Ionisation energy and band gap for a set of films that contain selenium

Shown below are 17 films that contain selenium with their ionisation energy and band gap. All values were calculated with PBEsol using GPAW.

```
crystal          crystal structure                     film  ionisation energy (eV)  band gap (eV)
MgZn3SeS3(010)                  Cm                    5.8 Å                   6.117            2.7
GeSe2(110)                   I-42d                    8.2 Å                   6.038            1.5
MgSe(110)              zinc blende                    6.3 Å                   5.962            2.6
Zn3SeS2(11-20)                P3m1                    5.8 Å                   5.885            2.2
Cd4Se3S(010)                    Cm                   10.6 Å                   5.819            1.5
CdSe(10-10)               wurtzite                   14.9 Å                   5.684            1.0
ZnSe(10-10)                      –  14 Å, Se at the surface                   5.652            1.6
Hg2SeS(11-20)                 P3m1                    8.5 Å                   5.583            0.9
Ga2Se3(010)                     Cc                    5.8 Å                   5.527            1.4
LaBiSe2O(100)               P4/nmm                    4.1 Å                   5.379            1.1
NaAuSe(11-20)             P6_3/mmc                    6.6 Å                   5.156            1.3
Pb4TeSe3(100)                 C2/m                    7.1 Å                   5.151            0.2
CuAgSnSe3(010)                  Cm                    4.1 Å                   5.131            0.6
CaSe(001)                rock salt                   11.8 Å                   4.810            2.1
Te8Se(100)                      C2                   14.8 Å                   4.727            0.5
Tl3AsSe3(11-20)                R3m                   14.7 Å                   4.636            0.8
SnPbSeS(11-20)                P3m1                    8.2 Å                   4.487            0.6
```

As a rule, the crystals with the higher ionisation energy are also those whose band gap is larger. One counterexample is CdSe(10-10), whose ionisation energy of 5.684 eV is higher than that of CaSe(001) (4.810 eV), although its band gap, 1.0 eV, is smaller than the 2.1 eV of CaSe(001). The 3 crystals that contain zinc have a mean ionisation energy of 5.885 eV, compared with 5.292 eV for the others. Among these crystals, the ionisation energy is highest for MgZn3SeS3(010) and lowest for SnPbSeS(11-20), at 6.117 eV and 4.487 eV respectively. The ionisation energy does not settle the band gap, as NaAuSe(11-20) and Pb4TeSe3(100) show. Their ionisation energy is close (5.156 eV against 5.151 eV), while their band gap is 1.3 eV against 0.2 eV.